# Band gap, elastic constant C11 and shear modulus of crystals that contain chlorine

Using GPAW 26.7.0 at the PBEsol level, we obtain the band gap, elastic constant C11 and shear modulus for 15 crystals that contain chlorine. The table below summarizes them.

| crystal | structure | band gap (eV) | C11 (GPa) | shear modulus (GPa) |
|---|---|---|---|---|
| Cs2RuCl6 | Fm-3m | 0.000 | 19.20 | 6.5 |
| Cs5Br4Cl | I4/m | 4.375 | 27.17 | 5.9 |
| Cs4MnAs2Cl12 | R-3m | 1.642 | 30.44 | 9.9 |
| LiCl | wurtzite | 5.776 | 36.43 | 7.4 |
| Li2CdCl4 | spinel | 3.614 | 41.15 | 10.7 |
| KAgCl2 | P4/mmm | 1.233 | 46.90 | 11.5 |
| Rb2NaYCl6 | Fm-3m | 5.032 | 47.32 | 11.0 |
| KPb2PCl2 | P-6m2 | 0.228 | 48.50 | 15.3 |
| CuAgCl2 | P-4m2 | 0.287 | 53.97 | 4.0 |
| CsGeI2Cl | P4/mmm | 0.227 | 54.78 | 13.9 |
| BaCl2 | P-62m | 4.391 | 60.86 | 15.8 |
| KPbCl3 | cubic perovskite | 1.750 | 60.87 | 8.8 |
| CsCdCl3 | cubic perovskite | 1.659 | 65.42 | 16.5 |
| Li4PCl | R-3m | 0.619 | 68.39 | 18.4 |
| Li2HCl | R-3m | 3.882 | 69.11 | 22.2 |

The elastic constant C11 spans a range from 19.20 GPa for Cs2RuCl6 to 69.11 GPa for Li2HCl. The table shows a general tendency for the elastic constant C11 to rise as the shear modulus rises.

One exception concerns Cs4MnAs2Cl12 and CuAgCl2: Cs4MnAs2Cl12 has the higher shear modulus, 9.9 GPa compared with 4.0 GPa, but its elastic constant C11, 30.44 GPa, is lower than the 53.97 GPa of CuAgCl2. For the 5 crystals that contain caesium, the elastic constant C11 averages 39.40 GPa. The remaining crystals average 53.35 GPa.